Computed maximum shift of a host atom, maximum gap near the Fermi level, defect formation energy and maximum atomic spin moment of point defects in crystals that contain magnesium

What follows is a table of 6 point defects in crystals that contain magnesium with their maximum shift of a host atom, maximum gap near the Fermi level, defect formation energy and maximum atomic spin moment. None of the values is measured. All were calculated at the r2SCAN level using the unnamed code.

```json
[
  {"crystal": "Mg3BN3", "crystal structure": "P4/mmm", "defect": "B interstitial, cell of 57 atoms", "max. shift of a host atom (Å)": 0.7, "max. gap near the Fermi level (eV)": 0.67, "defect formation energy (eV)": 2.076, "max. spin moment of an atom (μB)": 0.065},
  {"crystal": "MgZn3Cd2O6", "crystal structure": "Cm", "defect": "Cd vacancy (site 1 of 2), cell of 35 atoms", "max. shift of a host atom (Å)": 0.2, "max. gap near the Fermi level (eV)": 1.00, "defect formation energy (eV)": 5.314, "max. spin moment of an atom (μB)": 0.372},
  {"crystal": "Mg5ZnO6", "crystal structure": "Cm", "defect": "Mg vacancy (site 4 of 5), cell of 35 atoms", "max. shift of a host atom (Å)": 0.2, "max. gap near the Fermi level (eV)": 3.31, "defect formation energy (eV)": 8.753, "max. spin moment of an atom (μB)": 0.202},
  {"crystal": "MgZnO2", "crystal structure": "R3m", "defect": "Mg vacancy, cell of 27 atoms", "max. shift of a host atom (Å)": 0.2, "max. gap near the Fermi level (eV)": 2.31, "defect formation energy (eV)": 9.024, "max. spin moment of an atom (μB)": 0.416},
  {"crystal": "MgZnSn2O6", "crystal structure": "R3", "defect": "Sn vacancy (site 1 of 2), cell of 39 atoms", "max. shift of a host atom (Å)": 0.3, "max. gap near the Fermi level (eV)": 1.86, "defect formation energy (eV)": 10.660, "max. spin moment of an atom (μB)": 0.641},
  {"crystal": "MgAl2O4", "crystal structure": "spinel", "defect": "Al vacancy, cell of 27 atoms", "max. shift of a host atom (Å)": 0.2, "max. gap near the Fermi level (eV)": 4.71, "defect formation energy (eV)": 12.792, "max. spin moment of an atom (μB)": 0.411}
]
```

As a rule, though not a strict one, the crystals with a larger maximum gap near the Fermi level are also those with a higher defect formation energy. The tendency does not always hold. For the Mg vacancy in Mg5ZnO6 the maximum gap near the Fermi level is 3.31 eV, for the Sn vacancy in MgZnSn2O6 it is 1.86 eV. The defect formation energy of the Mg vacancy in Mg5ZnO6 is 8.753 eV, which is lower than the 10.660 eV of the Sn vacancy in MgZnSn2O6. The maximum gap near the Fermi level spans from 0.67 eV for the B interstitial in Mg3BN3 up to 4.71 eV for the Al vacancy in MgAl2O4.